Crystals of three elements, band gaps

This table lists the band gaps of 9 crystals of three elements, which I calculated with LDA in Quantum ESPRESSO. Before these calculations, the crystal structures were relaxed with r2SCAN. Unlike the other columns, the mean atomic mass needs no calculation beyond the formula.

| crystal | band gap (eV) | mean atomic mass (u) |
|---|---|---|
| MgCo6P4 (P-6m2) | 0.00 | 45.6 |
| AlIn5N6 (P31m) | 0.30 | 57.1 |
| Hf3VO8 (Cm) | 0.42 | 59.5 |
| GaAlAs2 (I-42d) | 1.02 | 61.6 |
| SiGe2Sn (P-4m2) | 0.00 | 73.0 |
| La2Br3Cl3 (P-6) | 3.43 | 78.0 |
| Nb6AlGa (Pm-3) | 0.00 | 81.8 |
| In5SbAs4 (R3m) | 0.00 | 99.6 |
| InTlSe2 (I4/mcm) | 0.53 | 119.3 |

In this table I see no clear relation between the band gap and the mean atomic mass.